## Computed band gaps of crystals that contain rubidium

Tabulated are calculated band gaps (G0W0@PBE, ABINIT) for 13 crystals that contain rubidium. Before these calculations, each structure was relaxed with PBEsol. Unlike the other columns, the mean atomic mass is fixed by the formula alone.

```json
[
  {"crystal": "RbMgF3 (cubic perovskite)", "mean atomic mass (u)": 33.35, "band gap (eV)": 11.3},
  {"crystal": "RbH (rock salt)", "mean atomic mass (u)": 43.24, "band gap (eV)": 5.3},
  {"crystal": "RbNbO3 (cubic perovskite)", "mean atomic mass (u)": 45.27, "band gap (eV)": 2.2},
  {"crystal": "RbNaS (P4/nmm)", "mean atomic mass (u)": 46.84, "band gap (eV)": 4.0},
  {"crystal": "RbCl (CsCl type)", "mean atomic mass (u)": 60.46, "band gap (eV)": 7.7},
  {"crystal": "RbCl (rock salt)", "mean atomic mass (u)": 60.46, "band gap (eV)": 7.9},
  {"crystal": "Rb2O (antifluorite)", "mean atomic mass (u)": 62.31, "band gap (eV)": 2.6},
  {"crystal": "Rb2CuAuO2 (C2/m)", "mean atomic mass (u)": 77.24, "band gap (eV)": 2.0},
  {"crystal": "RbBr (P6_3/mmc)", "mean atomic mass (u)": 82.69, "band gap (eV)": 6.7},
  {"crystal": "RbSr2AsI2 (P-6m2)", "mean atomic mass (u)": 98.24, "band gap (eV)": 1.6},
  {"crystal": "Rb2Te (antifluorite)", "mean atomic mass (u)": 99.51, "band gap (eV)": 3.5},
  {"crystal": "RbGeI3 (cubic perovskite)", "mean atomic mass (u)": 107.76, "band gap (eV)": 0.8},
  {"crystal": "RbAu3PI (P3m1)", "mean atomic mass (u)": 139.04, "band gap (eV)": 0.3}
]
```

The band gap ranges from 0.3 eV for RbAu3PI to 11.3 eV for RbMgF3. Band gap and mean atomic mass tend to move in opposite directions across the table. RbBr and RbNbO3 run against this trend. The band gap of RbBr is larger (6.7 eV against 2.2 eV), but its mean atomic mass is higher (82.69 u against 45.27 u). A mean band gap of 0.9 eV holds for the 3 crystals that contain iodine, compared with 5.3 eV for the others. These calculations leave open whether all crystals can be made, and some are known only on paper.